## Band gaps of crystals of space group P-3m1, calculated values

I computed the band gaps for 10 crystals of space group P-3m1 with PBE0@PBE, using GPAW, and collect the results in the following table. I did not relax the structures again, as this had been done beforehand with PBE. I obtained the mean atomic mass from the formula of each crystal, not from the calculations.

```
crystal   band gap (eV)  mean atomic mass (u)
CdPb2Se3            1.5                 127.3
CaMg2Bi2            1.6                 101.3
Cs3BrCl2            6.7                  91.6
Rb3BrCl2            6.4                  67.9
ZrHf2O6             6.2                  60.5
Rb2PtF6             5.5                  53.3
Rb2SnF6             8.3                  44.8
K3BrCl2             6.5                  44.7
SrMg2P2             2.8                  39.6
CaMg2N2             3.8                  23.3
```

The band gap and the mean atomic mass do not appear to be related in any clear way here. In this table Rb2SnF6 has the largest band gap, 8.3 eV, and CdPb2Se3 the smallest, 1.5 eV. The mean band gap is 2.7 eV among the 3 crystals that contain magnesium and 5.9 eV among the others.